# Calculated values: volume per atom and density of crystals of space group I-42m

The following 17 crystals of space group I-42m are shown with volume per atom and density. The calculations used SevenNet-0 and were run in SevenNet 0.13.0. The mean atomic mass comes from the chemical formula, not from the calculations.

| crystal | volume per atom (Å³) | density (g/cm³) | mean atomic mass (u) |
|---|---|---|---|
| K3NbO8 | 16.268 | 2.877 | 28.18 |
| SrTiAl2O6 | 10.212 | 4.642 | 28.54 |
| SrCaZr2O6 | 13.969 | 4.828 | 40.61 |
| CoCu2SiS4 | 17.672 | 4.021 | 42.79 |
| Al4As3N | 19.471 | 3.696 | 43.34 |
| NaLaRu2O6 | 12.008 | 6.362 | 46.00 |
| Zr3HfO8 | 11.632 | 6.902 | 48.35 |
| BaSrRu2O6 | 13.031 | 6.665 | 52.31 |
| MnCu2SnS4 | 20.630 | 4.316 | 53.62 |
| LiHf2SbO6 | 13.067 | 7.392 | 58.17 |
| SrCaTa2O6 | 13.041 | 7.457 | 58.56 |
| Zr3HfS8 | 20.703 | 4.737 | 59.05 |
| Zr3HfSe8 | 23.776 | 6.309 | 90.33 |
| Zn2InAgTe4 | 32.223 | 5.565 | 107.98 |
| CdCu2SnTe4 | 31.052 | 5.806 | 108.58 |
| ZnAg2SnTe4 | 33.141 | 5.701 | 113.78 |
| Ag2HgSiTe4 | 32.508 | 6.097 | 119.35 |

A higher mean atomic mass goes with a larger volume per atom in most cases here. Zr3HfO8 and K3NbO8 go against this. The mean atomic mass of Zr3HfO8 is higher, 48.35 u against 28.18 u. Yet its volume per atom is smaller, 11.632 Å³ against 16.268 Å³.

SrCaTa2O6 and Al4As3N break the tendency too. SrCaTa2O6 has the higher mean atomic mass, 58.56 u against 43.34 u. Yet its volume per atom is smaller: 13.041 Å³ against 19.471 Å³. ZnAg2SnTe4 has the largest volume per atom in the table, 33.141 Å³. SrTiAl2O6 has the smallest volume per atom, 10.212 Å³.